## Films with (010) faces that contain sulfur, calculated electron affinity, ionisation energy and band gap

This page collects calculated electron affinity, ionisation energy and band gap for 6 films with (010) faces that contain sulfur. The calculations used PBE in CP2K. Structure relaxation was done separately, with PBEsol.

| crystal | crystal structure | film | electron affinity (eV) | ionisation energy (eV) | band gap (eV) |
|---|---|---|---|---|---|
| Cs2HfS3(010) | P2_1/m | 7.7 Å | 1.728 | 4.294 | 2.6 |
| Mg2SnS3(010) | Immm | 13.7 Å | 3.404 | 4.526 | 1.1 |
| Ge5Te3S2(010) | Cm | 4.0 Å | 3.432 | 4.881 | 1.4 |
| Hg2SeS(010) | Cm | 4.3 Å | 3.965 | 5.481 | 1.5 |
| AlAuS3(010) | Cc | 16.9 Å | 5.653 | 6.084 | 0.4 |
| ZrTiS4(010) | P2_1/m | 5.5 Å | 5.673 | 6.192 | 0.5 |

The largest electron affinity in the table belongs to ZrTiS4(010), at 5.673 eV. The smallest belongs to Cs2HfS3(010), at 1.728 eV. Sorted by electron affinity, the crystals come out in exactly the same order as sorted by ionisation energy.